### Table of net spin moments per atom for crystals that contain vanadium

Here are 8 crystals that contain vanadium. The columns show net spin moments per atom. These are calculated values. The method is BLYP, and the program is VASP. The structures came from an earlier relaxation. That relaxation used PBE. The mean atomic mass is not a calculated result. It follows from the formula.

```
crystal,structure,net moment per atom (μB),mean atomic mass (u)
HfTi2VO8,P422,0.08,37.76
CsVAs2Te7,C2,0.18,111.54
HfV3O8,Immm,0.25,38.28
NbVO4,Pmma,0.27,34.64
NbVO4,I-4m2,0.31,34.64
NbVSe4,Pmma,0.31,76.62
MgVHg6,P-6m2,0.39,159.85
VHI,P6_3/mmc,1.00,59.62
```

The mean atomic mass and the net spin moment per atom show no clear relation in this table. Among these crystals, VHI has the largest net spin moment per atom. HfTi2VO8 has the smallest one.